**Computed band gaps for crystals of space group P3m1**

With HSE06 in PySCF 2.15.1, the band gaps were calculated for 7 crystals of space group P3m1, and the table collects the results. Before these calculations, the structures were relaxed with PBE. Unlike the other columns, the mean atomic mass is fixed by the formula alone.

| crystal | band gap (eV) | mean atomic mass (u) |
|---|---|---|
| InAuTeSe | 0.000 | 129.6 |
| ZnCdHgSe3 | 0.478 | 102.5 |
| ZnCdHgTe3 | 0.503 | 126.9 |
| Cd3HgSeS3 | 0.697 | 89.1 |
| ZnCdHgS3 | 1.155 | 79.1 |
| ScAl2InN4 | 2.648 | 33.7 |
| LaAlO3 | 3.410 | 42.8 |

The band gap of LaAlO3, 3.410 eV, is the largest in the table, and that of InAuTeSe, 0.000 eV, is the smallest. Where the mean atomic mass is higher, the band gap is mostly smaller. A counterexample is ZnCdHgTe3, whose mean atomic mass of 126.9 u is higher than the 102.5 u of ZnCdHgSe3, while its band gap, 0.503 eV, is larger than the 0.478 eV found for ZnCdHgSe3. Averaged over the 3 crystals that contain selenium, the band gap is 0.392 eV, against 1.929 eV for the rest.